## Crystals of two elements: Poisson's ratio and shear modulus

The table below gives the Poisson's ratio and shear modulus of 8 crystals of two elements, calculated with PET-MAD-S 1.6 in UPET.

```
crystal             Poisson's ratio  shear modulus (GPa)
Nb3S4 (P6_3/m)               0.2446                   53
Zn2C (P4_2/mnm)              0.2764                   69
InI (CsCl type)              0.3132                    8
TiGe (P6_3/mmc)              0.3211                   31
ZnCu6 (R-3m)                 0.3273                   50
Ti3Sn (Cu3Au type)           0.3291                   40
Ga2Pd (I4/mcm)               0.3867                   25
Pb3C (P-4m2)                 0.4496                    4
```

The Poisson's ratios and shear moduli broadly run in opposite directions: crystals with a higher Poisson's ratio mostly show a lower shear modulus. Compare Ti3Sn with InI: the Poisson's ratio is 0.3291 for Ti3Sn and 0.3132 for InI, so higher for Ti3Sn, whereas the shear modulus of Ti3Sn, 40 GPa, is higher than that of InI, 8 GPa. The values of Poisson's ratio span the interval between Nb3S4, with 0.2446, and Pb3C, with 0.4496.